Here you find calculated maximum atomic spin moment and gap between filled and empty levels for 7 point defects in crystals that contain chlorine. The method is PBE+D3(BJ), and the program is SIESTA. Before these calculations, the structures were relaxed with a different method, PBEsol.

| crystal | crystal structure | defect | max. spin moment of an atom (μB) | gap between filled and empty levels (eV) |
|---|---|---|---|---|
| Cs2BrCl | P4/mmm | Te-doped, +1.2% biaxial strain in the (001) plane, cell of 32 atoms | 0.8 | 0.0 |
| AlH6ClO4 | C2/c | S-doped, cell of 48 atoms | 0.8 | 0.6 |
| Ba2BrClF2 | P4mm | Se-doped, cell of 24 atoms | 0.8 | 0.1 |
| CsCl | CsCl type | F interstitial, cell of 33 atoms | 0.4 | 0.7 |
| K4Br3Cl | Im-3m | O-doped, cell of 32 atoms | 1.0 | 0.8 |
| Sr2H2BrCl | P4mm | S-doped, cell of 24 atoms | 0.6 | 0.0 |
| Mg2NCl | R-3m | Mg vacancy, cell of 27 atoms | 0.5 | 0.2 |

Plot maximum atomic spin moment against gap between filled and empty levels for these crystals. The points show no clear pattern.